# Crystals that contain gallium: formation energies

What follows are calculated formation energies for 7 crystals that contain gallium. I did the calculations in VASP at the PBEsol level. Unlike the other columns, the mean atomic mass needs no calculation. The formula determines it.

```
crystal      structure  formation energy (eV/atom)  mean atomic mass (u)
SrAlGaGe2O8         P3                      −2.304                  35.2
Sc2GaBN4          Imm2                      −0.705                  28.3
Al2GaSbN4        P-42m                      −0.485                  37.7
Al3Ga2BAs6        P31m                      −0.263                  56.7
GaIn5As3P3          Cm                      −0.215                  80.1
Ga4Sb2AsP          R3m                      −0.178                  78.5
Al3Ga3Cu2        P-4m2                      −0.003                  52.2
```

I see a general trend: a higher mean atomic mass usually comes with a higher formation energy. An exception I noticed is GaIn5As3P3: its mean atomic mass of 80.1 u is above the 52.2 u of Al3Ga3Cu2, but its formation energy, −0.215 eV/atom, is lower than the −0.003 eV/atom I get for Al3Ga3Cu2. Of all the crystals here, Al3Ga3Cu2 has the highest formation energy, −0.003 eV/atom, and SrAlGaGe2O8 the lowest formation energy, −2.304 eV/atom.